The table lists the mean nearest-neighbour distance and density of 13 crystals of four elements, calculated with PBE in CP2K 2026.2.

```
crystal      structure  mean nearest-neighbour distance (Å)  density (g/cm³)
V2InTlO6           R-3                               1.7955              3.5
Sr2ZrTiO6         Amm2                               2.0856              4.9
BaZrAg2O4         C2/m                               2.1504              5.6
BaHf2PbO6         I4mm                               2.2068              9.1
Hf2Ti2NbC5         R3m                               2.2238              8.9
HgSnAsN           P3m1                               2.3105              7.1
Zr2Ge2SnC        I-4m2                               2.4310              5.2
Al8NiCuIr2        C222                               2.5453              6.5
GaInSbAs          P3m1                               2.6050              5.3
HfSiGeTe6           P2                               2.6094              3.9
TaW3Si3Ge         Pmm2                               2.6258             12.0
Y2GaSn2As         Amm2                               2.9847              6.3
Cs2Cd3As2Se     P6/mmm                               3.1499              2.8
```

No consistent trend connects the density with the mean nearest-neighbour distance in this table.